Using PET-OMAD-S in UPET, I worked out the transverse speed of sound and density for 12 crystals that contain niobium, and these calculated values make up the table below.

| crystal | structure | transverse speed of sound (km/s) | density (g/cm³) |
|---|---|---|---|
| NbAg3TeS3 | R3m | 1.66 | 4.9 |
| Nb2SiAs | P6_3/mmc | 3.22 | 7.0 |
| NbVC2 | Imma | 4.71 | 7.0 |
| Nb2VCN2 | P3m1 | 3.78 | 7.6 |
| ZrHfTi2Nb2N6 | P3m1 | 4.06 | 8.4 |
| TaNbSb4 | P2/c | 2.69 | 9.5 |
| Nb2CuRu | P4/mmm | 2.15 | 9.6 |
| Nb7Au | Im-3m | 2.24 | 10.1 |
| HfNb2CN2 | P3m1 | 3.74 | 10.2 |
| NbWMo5 | Fmm2 | 2.79 | 11.5 |
| TaNb | CsCl type | 1.25 | 12.9 |
| NbW2C3 | Immm | 3.37 | 13.1 |

The density is highest for NbW2C3, at 13.1 g/cm³, and lowest for NbAg3TeS3, at 4.9 g/cm³. I could not find a clear connection between the transverse speed of sound and the density in these results.